The table below listed the elastic constant C13, elastic constant C33 and Debye temperature of 10 crystals of space group P3m1, all calculated with PET-OMAD-S+D3(BJ) in UPET.

```
crystal     C13 (GPa)  C33 (GPa)  elastic Debye temperature (K)
Mg6TeSe3S2       37.2       73.8                         227.64
AlGaInP3         45.8      153.3                         364.63
Mg3Te2S          30.7       69.0                         201.29
Ga2AsP           35.6      164.6                         347.69
Al2AsP           44.1      158.1                         416.71
Al5InP6          48.7      157.5                         446.33
ScGa5N6         104.2      332.9                         540.46
In2AsP           38.0      118.2                         252.33
AlIn2Sb3         27.8       88.4                         212.63
Cd6TeSe3S2       42.3       86.1                         175.74
```

The table showed a tendency for the elastic constant C33 to be higher in crystals whose Debye temperature was higher. One exception was Al5InP6. Its Debye temperature of 446.33 K was higher than the 347.69 K of Ga2AsP, but its elastic constant C33 of 157.5 GPa was lower than the 164.6 GPa of Ga2AsP. The series Al2AsP 416.71 K, Ga2AsP 347.69 K, In2AsP 252.33 K replaced a single element by the next one down its group, and each replacement lowered the Debye temperature. At one end of the range stood ScGa5N6, with a Debye temperature of 540.46 K, the highest Debye temperature in the table. At the other end stood Cd6TeSe3S2, with 175.74 K.